Ionisation energy and electron affinity for a set of films with (10-10) faces

Calculations with WC in SIESTA were carried out for 11 films with (10-10) faces. The table gives the resulting ionisation energy and electron affinity. Structural relaxation was carried out separately, with PBEsol, before the present calculations.

```
crystal          crystal structure                     film  ionisation energy (eV)  electron affinity (eV)
LiIO3(10-10)                  P6_3                    9.4 Å                    6.48                   2.960
BN(10-10)                        –    9 Å, B at the surface                    6.41                   2.703
Al5GaN6(10-10)                P31m                   14.1 Å                    5.87                   2.834
Mg3ZnO4(10-10)                   –  12 Å, Zn at the surface                    5.79                   3.432
MgO(10-10)                       –  12 Å, Mg at the surface                    5.11                   1.874
InAs(10-10)               wurtzite                   14.9 Å                    4.84                   4.345
CdSn3Se4(10-10)               R-3m                    6.0 Å                    4.76                   4.695
Si(10-10)                 P6_3/mmc          9.9 Å, H-capped                    4.55                   3.812
ScInN2(10-10)                 R-3m                    3.7 Å                    4.31                   3.793
Ge(10-10)                 P6_3/mmc         10.4 Å, H-capped                    4.21                   3.395
NaSrAs(10-10)                P-62m                    6.7 Å                    2.30                   1.850
```

The largest electron affinity in the table belongs to CdSn3Se4(10-10), at 4.695 eV. The smallest belongs to NaSrAs(10-10), at 1.850 eV. No clear relation between the electron affinity and the ionisation energy is apparent in this table. A similar electron affinity does not imply a similar ionisation energy: MgO(10-10) (1.874 eV) and NaSrAs(10-10) (1.850 eV) have values of the ionisation energy of 5.11 eV and 2.30 eV.